We look at 14 crystals of two elements in this table. The columns hold the mean nearest-neighbour distance and Fermi velocity. Every value was calculated with VASP 6.6.1 using LAK.

| crystal | structure | mean nearest-neighbour distance (Å) | mean Fermi velocity (×10⁵ m/s) |
|---|---|---|---|
| ZnCu | CsCl type | 2.5817 | 13.3 |
| GaSi | I-4m2 | 2.5942 | 11.7 |
| TaW | Cmmm | 2.8060 | 6.0 |
| Sr2N | R-3m | 2.6209 | 5.2 |
| WSi | Cmmm | 2.5558 | 8.6 |
| CoNi3 | Cu3Au type | 2.5118 | 2.2 |
| VAl | Cmmm | 2.6679 | 4.0 |
| PdSb | NiAs type | 2.8271 | 8.0 |
| Al3Pt | P2/m | 2.5599 | 7.0 |
| MoAs | NiAs type | 2.5774 | 5.6 |
| VC | rock salt | 2.0886 | 4.9 |
| Al2Pb | CdI2 type | 2.9313 | 12.6 |
| TiAl | P4/mmm | 2.8343 | 4.2 |
| HfBe2 | P6/mmm | 2.3638 | 6.0 |

For ZnCu the Fermi velocity is 13.3 ×10⁵ m/s. No crystal in the table goes above that. For CoNi3 it is 2.2 ×10⁵ m/s, and none goes below. Look at the mean nearest-neighbour distance and Fermi velocity columns side by side. No clear trend appears in this set. Take GaSi and MoAs. By mean nearest-neighbour distance they are almost twins, at 2.5942 Å and 2.5774 Å. By Fermi velocity they differ clearly, at 11.7 ×10⁵ m/s and 5.6 ×10⁵ m/s.